For 6 crystals that contain selenium, the volume per atom and minimum direct gap were calculated with sX-LDA using VASP, and the results are given below.

| crystal | structure | volume per atom (Å³) | minimum direct gap (eV) |
|---|---|---|---|
| Y2Se3 | P-3m1 | 25.5 | 2.02 |
| Ga2TeSe | P3m1 | 26.7 | 0.90 |
| Al2TeSe | P3m1 | 26.9 | 1.85 |
| InCd2AgSe4 | I-42m | 27.6 | 1.12 |
| TlCd2AgSe4 | I-42m | 28.1 | 0.67 |
| In2TeSe | P3m1 | 31.6 | 0.47 |

Across the table, the minimum direct gap tends to be smaller in crystals whose volume per atom is larger. The tendency does not hold for Al2TeSe and Ga2TeSe. Although the volume per atom of Al2TeSe, 26.9 Å³, is larger than that of Ga2TeSe, 26.7 Å³, its minimum direct gap of 1.85 eV is larger than the 0.90 eV of Ga2TeSe. In Al2TeSe 1.85 eV, Ga2TeSe 0.90 eV, In2TeSe 0.47 eV, only one element changes, down its group, and the minimum direct gap drops with every step. Ga2TeSe and Al2TeSe have nearly the same volume per atom, 26.7 Å³ and 26.9 Å³, but clearly different minimum direct gaps, 0.90 eV and 1.85 eV.